Here we look at 12 crystals with the zinc-blende structure. Their density and lattice parameter a were calculated with PBEsol, using ABINIT 10.8.3, and are collected in the table. The mean atomic mass in the table is simply derived from the formula of each crystal.

```
crystal	density (g/cm³)	a (Å)	mean atomic mass (u)
SnTe	4.60	7.087	123.2
HgTe	7.86	6.521	164.1
CdTe	5.82	6.497	120.0
HgSe	8.05	6.132	139.8
CdSe	5.64	6.084	95.7
TiAs	4.43	5.689	61.4
BiO	8.89	5.520	112.5
ZnS	4.21	5.355	48.7
MnS	4.87	4.914	43.5
HfN	11.10	4.866	96.2
CoO	5.85	4.397	37.5
CrN	5.37	4.339	33.0
```

If we order the crystals by mean atomic mass, the lattice parameter a mostly increases along the list as well. A case that runs against it is BiO, whose mean atomic mass of 112.5 u exceeds the 95.7 u of CdSe, while its lattice parameter a of 5.520 Å is smaller than the value for CdSe, 6.084 Å. Looking down the lattice parameter a column, the largest value belongs to SnTe (7.087 Å) and the smallest to CrN (4.339 Å). Of the crystals in the table, 3 contain tellurium. Their mean lattice parameter a is 6.702 Å, compared with 5.255 Å for all the others.